### Comparing minimum optical phonon frequency, bulk modulus, density and maximum zone-centre phonon frequency without LO shift across crystals of space group P4/mmm

The table gives calculated minimum optical phonon frequency, bulk modulus, density and maximum zone-centre phonon frequency without LO shift for 6 crystals of space group P4/mmm. The calculations were done in SIESTA 5.4.2 at the WC level.

```
crystal   min. optical phonon at Γ (cm⁻¹)  bulk modulus (GPa)  density (g/cm³)  max. phonon at Γ, no LO shift (cm⁻¹)
LiPSe2                               −334                  70            4.467                                378.17
CaCuSe2                               −75                  59            4.904                                264.58
BaCa2PbS                              −53                  37            4.493                                329.20
SrCaAsBr                               50                  42            4.103                                177.54
Cd3BN3                                 52                 121            6.943                               1668.48
Cd2Rh                                  82                 107            8.864                                235.02
```

The highest density we found belongs to Cd2Rh, at 8.864 g/cm³. The lowest belongs to SrCaAsBr, at 4.103 g/cm³. In general, the bulk modulus and the density go up together, although not in every case. One case that goes against this is LiPSe2 compared with CaCuSe2. With a bulk modulus of 70 GPa against 59 GPa, LiPSe2 has the higher bulk modulus, but its density of 4.467 g/cm³ is lower than the 4.904 g/cm³ of CaCuSe2. Some frequencies in the table are negative. That is the usual way of listing imaginary frequencies, and it tells us the structure is not stable in this form.